# Films that contain phosphorus: calculated electron affinity and band gap

The table below lists the electron affinity and band gap of 11 films that contain phosphorus, calculated with PBEsol in Quantum ESPRESSO.

```
crystal	crystal structure	film	electron affinity (eV)	band gap (eV)
Al2Ga2InP5(11-20)	R3m	5.9 Å	5.1	0.442
In2SbP(110)	–	9 Å, P at the surface	4.4	0.511
Al2GaP2N(010)	–	12 Å, N at the surface	4.0	0.744
Al3As2P(11-20)	P3m1	9.9 Å	4.7	0.745
AlGa3As2P2(11-20)	R3m	9.8 Å	4.5	0.751
In4CdP4Se(11-20)	R3m	8.4 Å	4.1	1.191
Al2AsP(110)	Pmn2_1	10.2 Å	3.9	1.598
Ga3As2P(100)	Pmn2_1	4.0 Å	3.7	1.606
AlGa2As2P(11-20)	P3m1	4.0 Å	3.8	1.716
Al3Ga2As3P2(11-20)	R3m	4.0 Å	3.8	1.799
AlPO4(001)	P2_1	4.5 Å	2.6	5.656
```

On the whole, the electron affinity tends to fall as the band gap rises. The tendency does not hold for Al3As2P(11-20) and In2SbP(110). The band gap is 0.745 eV for Al3As2P(11-20) and 0.511 eV for In2SbP(110), while the electron affinity is 4.7 eV and 4.4 eV respectively, so the electron affinity of Al3As2P(11-20) is larger. The mean electron affinity is 4.5 eV among the 3 crystals that contain indium and 3.9 eV among the rest.